## A comparison of elastic constant C12, longitudinal speed of sound and minimum optical phonon frequency among crystals of space group I4/mmm that contain selenium

The table below lists the elastic constant C12, longitudinal speed of sound and minimum optical phonon frequency of 12 crystals of space group I4/mmm that contain selenium, calculated with PET-OMat-S in UPET 0.3.1.

| crystal | C12 (GPa) | longitudinal speed of sound (km/s) | min. optical phonon at Γ (cm⁻¹) |
|---|---|---|---|
| SnPb2SeS2 | 51.85 | 3.409 | -38.1 |
| SnPb4Se5 | 46.21 | 3.108 | -52.2 |
| Cd4SnSe5 | 41.55 | 3.732 | 30.6 |
| MgPb2Te2Se | 33.68 | 3.017 | -131.8 |
| CdPb2Te2Se | 31.31 | 2.852 | -76.0 |
| Ba2HfSe2S2 | 28.48 | 4.015 | 54.3 |
| HgPb2Te2Se | 27.81 | 2.619 | -55.5 |
| ZnPb2Te2Se | 26.59 | 2.449 | -112.7 |
| Li6SeS2 | 17.71 | 6.062 | 115.3 |
| Na6SeS2 | 14.43 | 4.546 | 74.3 |
| K6SeS2 | 12.88 | 3.771 | 51.9 |
| BaLi2Se2 | 10.72 | 3.855 | 61.3 |

Li6SeS2 has the highest longitudinal speed of sound in the set, at 6.062 km/s, while the lowest longitudinal speed of sound belongs to ZnPb2Te2Se, at 2.449 km/s. Sorting the table by longitudinal speed of sound shows the minimum optical phonon frequency mostly increasing along with it.

The rule does not hold for every pair. Although MgPb2Te2Se has the higher longitudinal speed of sound (3.017 km/s, compared with 2.619 km/s for HgPb2Te2Se), its minimum optical phonon frequency of -131.8 cm⁻¹ is lower than the -55.5 cm⁻¹ of HgPb2Te2Se. The 6 crystals that contain lead have a mean longitudinal speed of sound of 2.909 km/s, compared with 4.330 km/s for the rest.

In the phonon table, any negative frequency should be taken as an imaginary one. A structure with imaginary frequencies is not stable in the form that was computed.